Elastic constant C13 and elastic constant C11 of crystals that contain carbon

This entry covers 10 crystals that contain carbon. Their elastic constant C13 and elastic constant C11 were calculated with PET-OMAD-S, using UPET.

| crystal | structure | C13 (GPa) | C11 (GPa) |
|---|---|---|---|
| HfTi5CN5 | P3m1 | 172 | 466 |
| NbSiGeC | P3m1 | 47 | 204 |
| GePbC2 | P-4m2 | 91 | 269 |
| ZrSi3Ge3C | P3m1 | 59 | 154 |
| Ta3Nb2C5 | R3m | 67 | 259 |
| Zr2NbCN2 | I4mm | 107 | 429 |
| Hf4Mo2CN5 | P-3m1 | 182 | 454 |
| Hf3BC2 | I4/mmm | 91 | 387 |
| SiSn3C6 | R3m | 43 | 115 |
| HfTa2Si3C6 | P3m1 | 129 | 333 |

The elastic constant C13 is highest for Hf4Mo2CN5, with 182 GPa. It is lowest for SiSn3C6, with 43 GPa. A higher elastic constant C13 usually goes with a higher elastic constant C11 here. This is a tendency, not a strict rule. ZrSi3Ge3C has a higher elastic constant C13 than NbSiGeC, at 59 GPa against 47 GPa. Yet its elastic constant C11 is lower, at 154 GPa against 204 GPa. Split the table into the 3 crystals that contain nitrogen and the rest. The mean elastic constant C13 is 154 GPa for the first group and 75 GPa for the second.